Crystals of space group P3m1: calculated bulk modulus and isotopically pure lattice thermal conductivity at 300 K

Covered here: 12 crystals of space group P3m1, each with its bulk modulus and isotopically pure lattice thermal conductivity at 300 K as calculated by PBEsol in Quantum ESPRESSO 7.5.

```json
[
  {"crystal": "AlBAs2", "bulk modulus (GPa)": 90.67, "lattice thermal conductivity at 300 K, single isotopes (W/(m K))": 46.8},
  {"crystal": "Al2InN3", "bulk modulus (GPa)": 173.58, "lattice thermal conductivity at 300 K, single isotopes (W/(m K))": 79.4},
  {"crystal": "ScAlInN3", "bulk modulus (GPa)": 212.92, "lattice thermal conductivity at 300 K, single isotopes (W/(m K))": 9.2},
  {"crystal": "ScGaInN3", "bulk modulus (GPa)": 204.28, "lattice thermal conductivity at 300 K, single isotopes (W/(m K))": 5.9},
  {"crystal": "Al2SbAs", "bulk modulus (GPa)": 60.89, "lattice thermal conductivity at 300 K, single isotopes (W/(m K))": 29.2},
  {"crystal": "InAlN2", "bulk modulus (GPa)": 162.48, "lattice thermal conductivity at 300 K, single isotopes (W/(m K))": 91.0},
  {"crystal": "YAlN2", "bulk modulus (GPa)": 138.20, "lattice thermal conductivity at 300 K, single isotopes (W/(m K))": 22.9},
  {"crystal": "AlBN2", "bulk modulus (GPa)": 252.39, "lattice thermal conductivity at 300 K, single isotopes (W/(m K))": 32.1},
  {"crystal": "B2PN", "bulk modulus (GPa)": 223.03, "lattice thermal conductivity at 300 K, single isotopes (W/(m K))": 57.0},
  {"crystal": "Al2GaN3", "bulk modulus (GPa)": 200.39, "lattice thermal conductivity at 300 K, single isotopes (W/(m K))": 139.0},
  {"crystal": "AlBP2", "bulk modulus (GPa)": 108.40, "lattice thermal conductivity at 300 K, single isotopes (W/(m K))": 57.4},
  {"crystal": "CdHgS2", "bulk modulus (GPa)": 60.60, "lattice thermal conductivity at 300 K, single isotopes (W/(m K))": 2.0}
]
```

Al2GaN3 has the highest isotopically pure lattice thermal conductivity at 300 K in the table, at 139.0 W/(m K), and CdHgS2 the lowest, at 2.0 W/(m K). Comparing bulk modulus with isotopically pure lattice thermal conductivity at 300 K across the entries reveals no clear pattern. For AlBN2 32.1 W/(m K), AlBP2 57.4 W/(m K), AlBAs2 46.8 W/(m K), where one element moves down its group, the isotopically pure lattice thermal conductivity at 300 K does not move consistently one way.